# Calculated electron affinity, surface energy and band gap for films with (100) faces

For 6 films with (100) faces, the electron affinity, surface energy and band gap were obtained from PBE calculations carried out in VASP, and the results are compiled below.

<table>
<tr><th>crystal</th><th>crystal structure</th><th>film</th><th>electron affinity (eV)</th><th>surface energy (J/m²)</th><th>band gap (eV)</th></tr>
<tr><td>In3SbP2(100)</td><td>Imm2</td><td>8.7 Å</td><td>3.94</td><td>0.4</td><td>1.04</td></tr>
<tr><td>SnSiO4(100)</td><td>P2_1</td><td>9.3 Å</td><td>5.64</td><td>0.4</td><td>2.48</td></tr>
<tr><td>LiGeBO4(100)</td><td>I-4</td><td>6.8 Å</td><td>3.80</td><td>1.4</td><td>3.34</td></tr>
<tr><td>CaCdF4(100)</td><td>Pmmn</td><td>7.8 Å</td><td>3.27</td><td>0.5</td><td>3.78</td></tr>
<tr><td>CsClO3(100)</td><td>Pmn2_1</td><td>16.4 Å</td><td>1.07</td><td>0.1</td><td>5.22</td></tr>
<tr><td>BeO(100)</td><td>P4_2/mnm</td><td>4.6 Å</td><td>1.43</td><td>0.5</td><td>5.37</td></tr>
</table>

- In most cases, the electron affinity is smaller where the band gap is larger.
- This tendency is not followed by SnSiO4(100) and In3SbP2(100). Although the band gap of SnSiO4(100) is larger (2.48 eV against 1.04 eV), its electron affinity of 5.64 eV is larger than the 3.94 eV of In3SbP2(100).
- The electron affinities range from 1.07 eV for CsClO3(100) to 5.64 eV for SnSiO4(100).